## Calculated volume per atom and formation energy for crystals that contain oxygen

For 11 crystals that contain oxygen, the table gives the volume per atom and formation energy as calculated with PBE+U in VASP. The mean atomic mass is not a calculated result but follows from the formula.

```
crystal       structure  mean atomic mass (u)  volume per atom (Å³)  formation energy (eV/atom)
EuSiPbO4     P2_12_12_1                  64.5                 15.18                       −2.85
Ba2CaMn3O6         Fmmm                  48.0                 16.46                       −2.35
SrCrGe3O9            Cc                  35.8                 14.35                       −2.28
Li3NbCo4O8         C2/m                  29.8                  9.71                       −1.97
Na4Cr2O5           Fddd                  25.1                 12.67                       −1.93
VAgGe2O6           C2/c                  40.0                 12.57                       −1.93
Sr2Tl2CoO6         Cmce                  67.2                 15.10                       −1.87
VAlAg2O4           Imma                  44.7                 11.29                       −1.76
RbMn3As5O19          Cm                  33.2                 14.98                       −1.69
Cs2Rb4Mn2O5        C2/m                  61.4                 25.86                       −1.46
FeCo3Ni8O16         R3m                  34.2                 10.17                       −1.24
```

Of all entries, Cs2Rb4Mn2O5 has the largest volume per atom (25.86 Å³) and Li3NbCo4O8 the smallest volume per atom (9.71 Å³). Crystals with a higher mean atomic mass mostly have a larger volume per atom as well. Not all crystals follow this. VAlAg2O4 has a higher mean atomic mass than RbMn3As5O19 (44.7 u against 33.2 u) but a smaller volume per atom (11.29 Å³ against 14.98 Å³). Likewise, FeCo3Ni8O16 has a higher mean atomic mass than Na4Cr2O5 (34.2 u against 25.1 u), yet its volume per atom is smaller, at 10.17 Å³ against 12.67 Å³. Averaged over the 3 crystals that contain manganese, the volume per atom is 19.10 Å³. For the others it is 12.63 Å³.